# Density and volume per atom of crystals that contain cobalt

For 9 crystals that contain cobalt, the density and volume per atom were obtained from PBEsol calculations carried out with the unnamed plane-wave code, and the results are collected in the following table.

```
crystal             density (g/cm³)  volume per atom (Å³)
Co3Cu5 (P2/m)                   9.3                 10.98
TiCo2 (P6_3/mmc)                7.8                 11.74
CoNi3Cu8Ag4 (P3m1)              9.7                 12.57
Ti3Co2Cu (P4/mmm)               6.9                 13.06
Co3Pt3Mo2 (Pmmm)               15.0                 13.18
CoCu2Ag2Rh3 (P1)               10.9                 13.52
MgCd3Co2O6 (P31m)               5.8                 13.65
ZrHfV4Co4 (Cmmm)                8.3                 14.19
Th3Co3Sn2Pb (Amm2)             11.7                 20.70
```

Knowing the density of a crystal in the table gives little indication of its volume per atom. Dividing the mean atomic mass, in u, by the volume per atom, in Å³, and multiplying by 1.6605 yields the density in g/cm³. The density ranges from 5.8 g/cm³ for MgCd3Co2O6 to 15.0 g/cm³ for Co3Pt3Mo2.